This table lists the maximum atomic spin moment, maximum shift of a host atom and outward shift of the neighbours of 8 point defects in crystals that contain nitrogen, calculated with PBEsol in VASP.

```
crystal	crystal structure	defect	max. spin moment of an atom (μB)	max. shift of a host atom (Å)	mean outward shift of neighbours (Å)
GaInN2	I-42d	Ga vacancy, cell of 31 atoms	0.4	0.235	0.235
Sc4In3N7	R3m	Sc vacancy (site 3 of 4), cell of 41 atoms	0.2	0.173	0.158
Si3Ge3N8	R3	Si vacancy, cell of 27 atoms	0.5	0.281	0.152
Si5GeN8	I-4	Si vacancy (site 1 of 2), cell of 27 atoms	0.5	0.187	0.109
AlIn2N3	Cm	In vacancy (site 3 of 4), cell of 35 atoms	0.4	0.158	0.086
CrMoN2	Pmm2	Cr vacancy, cell of 31 atoms	0.0	0.092	0.069
CrN	I4/mmm	N vacancy, cell of 31 atoms	2.2	0.032	-0.018
ScAlN2	P3m1	N vacancy (next to 1 Al and 3 Sc), cell of 35 atoms	0.1	0.092	-0.066
```

In most cases, the crystals with a larger outward shift of the neighbours also show a larger maximum shift of a host atom. The Ga vacancy in GaInN2 doesn't follow this tendency: its outward shift of the neighbours is larger than that of the Si vacancy in Si3Ge3N8 (0.235 Å against 0.152 Å), yet its maximum shift of a host atom is smaller (0.235 Å against 0.281 Å). The Si vacancy in Si3Ge3N8 comes out on top for maximum shift of a host atom with 0.281 Å, while the N vacancy in CrN sits at the bottom with 0.032 Å.